Listed here are the surface energy, work function and mean nearest-neighbour distance of 11 films that contain nitrogen, as obtained from PBEsol calculations run in the unnamed plane-wave code.

| crystal | crystal structure | film | surface energy (J/m²) | work function (eV) | mean nearest-neighbour distance (Å) |
|---|---|---|---|---|---|
| ThN(001) | rock salt | 10.2 Å | 1.337 | 2.177 | 2.421 |
| TiN(110) | rock salt | 7.4 Å | 3.061 | 3.120 | 2.011 |
| Ti6NO2(11-20) | P-31m | 7.7 Å | 2.830 | 3.421 | 2.020 |
| TiMoN(110) | I4_1md | 7.4 Å | 2.990 | 3.558 | 1.973 |
| TiNbCN(11-20) | R3m | 9.2 Å | 3.091 | 3.617 | 2.074 |
| HfMoN2(11-20) | P-6m2 | 4.5 Å | 1.843 | 3.742 | 2.033 |
| ZrTaNb2N4(11-20) | P3m1 | 6.0 Å | 2.766 | 3.890 | 2.069 |
| HfWN2(11-20) | P-6m2 | 5.8 Å | 2.707 | 4.147 | 2.079 |
| Ta2NbN3(10-10) | P-62c | 4.5 Å | 3.528 | 4.420 | 2.002 |
| InN(110) | rock salt | 8.2 Å | 1.714 | 4.487 | 2.257 |
| V8N(100) | P4_2/mnm | 8.6 Å | 2.960 | 4.754 | 2.184 |

No crystal in the table exceeds the mean nearest-neighbour distance of ThN(001), which is 2.421 Å, and none falls below that of TiMoN(110), which is 1.973 Å. Crystals with a larger mean nearest-neighbour distance mostly have a lower surface energy. One exception is V8N(100). Its mean nearest-neighbour distance is larger than that of HfMoN2(11-20) (2.184 Å against 2.033 Å), and still its surface energy, at 2.960 J/m², is higher than that of HfMoN2(11-20), at 1.843 J/m². Likewise, TiNbCN(11-20) does not follow the tendency when set beside Ti6NO2(11-20). Although TiNbCN(11-20) has a larger mean nearest-neighbour distance than Ti6NO2(11-20) (2.074 Å and 2.020 Å), its surface energy is higher, at 3.091 J/m² against 2.830 J/m² for Ti6NO2(11-20). Although Ti6NO2(11-20) and HfMoN2(11-20) agree closely in mean nearest-neighbour distance (2.020 Å, 2.033 Å), they differ clearly in surface energy (2.830 J/m², 1.843 J/m²).